## Calculated gap between filled and empty levels, outward shift of the neighbours and maximum shift of a host atom of point defects in crystals that contain zinc

Here 8 point defects in crystals that contain zinc are compared by their gap between filled and empty levels, outward shift of the neighbours and maximum shift of a host atom, each value calculated with PBEsol as implemented in VASP 6.6.1.

| crystal | crystal structure | defect | gap between filled and empty levels (eV) | mean outward shift of neighbours (Å) | max. shift of a host atom (Å) |
|---|---|---|---|---|---|
| MgZn2Cd3O6 | P3m1 | Cd-on-Zn antisite (site 1 of 2), cell of 36 atoms | 0.0 | 0.19 | 0.2 |
| Zn2CdO3 | P3m1 | Cd-on-Zn antisite (site 1 of 4), cell of 36 atoms | 0.0 | 0.19 | 0.2 |
| YZnCuP2 | P3m1 | P vacancy (next to 1 Cu and 3 Zn), cell of 29 atoms | 0.0 | -0.23 | 0.3 |
| ZnAl2S4 | spinel | Al vacancy, cell of 27 atoms | 0.0 | 0.07 | 0.2 |
| ZnCd3Se2S2 | R3m | Zn-on-Cd antisite (site 1 of 3), cell of 32 atoms | 0.7 | -0.15 | 0.2 |
| CaZnO2 | P3m1 | O vacancy (site 1 of 6), cell of 35 atoms | 0.8 | -0.01 | 0.1 |
| MgZn2Cd2S5 | R3m | Cd-on-Zn antisite (site 1 of 2), cell of 30 atoms | 1.5 | 0.15 | 0.2 |
| MgZnO2 | P3m1 | Zn-on-Mg antisite, −1.5% biaxial strain in the (0001) plane, cell of 36 atoms | 1.6 | 0.01 | 0.0 |

As a rule, though not without exceptions, a larger gap between filled and empty levels goes with a smaller maximum shift of a host atom in this table. Against the tendency, the Cd-on-Zn antisite in MgZn2Cd2S5 combines a larger gap between filled and empty levels than the O vacancy in CaZnO2 (1.5 eV against 0.8 eV) with a maximum shift of a host atom that is larger (0.2 Å against 0.1 Å). Among the crystals, 3 contain magnesium. Their mean gap between filled and empty levels is 1.0 eV, while that of the others is 0.3 eV.